# Comparing crystals that contain bismuth by density and volume per atom

Using PBE+D3(BJ) in VASP 6.6.1, we calculated the density and volume per atom of 17 crystals that contain bismuth, and the results are collected in the table below. The mean atomic mass needs no calculation of this kind, as it follows from the formula alone.

```
crystal         structure  mean atomic mass (u)  density (g/cm³)  volume per atom (Å³)
BiI              P6_3/mmc                 167.9              6.1                 45.99
Bi2Se3               R-3m                 131.0              7.7                 28.23
LuIn2Bi2As          P-6m2                 149.6              6.9                 36.07
Ca3BiAsO7            I4mm                  43.0              4.9                 14.51
ScIn2Bi2As          P-6m2                 127.9              6.1                 34.65
Bi2IClO2           Pmn2_1                 102.1              7.5                 22.60
SnBi2S6                R3                  81.0              5.3                 25.26
Bi4Sb2Te5Se          P3m1                 149.7              7.8                 32.04
Bi2Sb2Te5S             Pm                 133.2              7.1                 31.25
Bi2Sb2Te3Se3           Cm                 128.1              7.1                 29.85
AgBiH4O4             P2/m                  38.5              5.7                 11.20
TlBi               P4/mmm                 206.7             11.2                 30.55
BiSe          zinc blende                 144.0              6.3                 37.70
LiAg2Bi           Heusler                 107.9              9.1                 19.64
Bi2S                P-3m1                 150.0              8.8                 28.44
PbBi4Te7            P-3m1                 161.4              8.0                 33.67
BiSb3Te5S             R3m                 124.4              6.8                 30.41
```

The mean atomic mass and the volume per atom move together for most of these crystals, a higher mean atomic mass generally coming with a larger volume per atom. The trend is not without exceptions. The mean atomic mass of Bi2S is higher than that of ScIn2Bi2As, 150.0 u compared with 127.9 u, but the volume per atom of Bi2S is smaller: 28.44 Å³ against 34.65 Å³.